**Results for crystals that contain niobium: density and density of states near the Fermi level**

I computed the density and density of states near the Fermi level for 13 crystals that contain niobium with WC, using SIESTA, and collect the results in the following table.

```
crystal    structure  density (g/cm³)  DOS within 0.2 eV of the Fermi level (states/eV per atom)
Nb2WMo          Pmm2             11.7                                                       0.59
TaNbC           P3m1             11.5                                                       0.30
NbAlWC        P6_3mc              9.5                                                       0.40
TiNbW2Si4       Pmm2              8.7                                                       0.47
NbSnPb2O6       I4/m              8.6                                                       0.19
Nb4N2O         P-6m2              7.9                                                       0.55
Nb4As2O        P-6m2              7.7                                                       0.35
TaNbV2Si4       Pmmm              7.1                                                       0.59
Nb4P2O         P-6m2              6.9                                                       0.48
NbSi            Cmmm              6.4                                                       0.52
Sr2NbBiO6     P4/mmm              6.2                                                       0.12
Li2NbF6        P-31m              3.7                                                       1.52
Nb2S5         I4/mmm              2.4                                                       0.45
```

Sorting the crystals by density of states near the Fermi level does not bring their density into any recognisable order.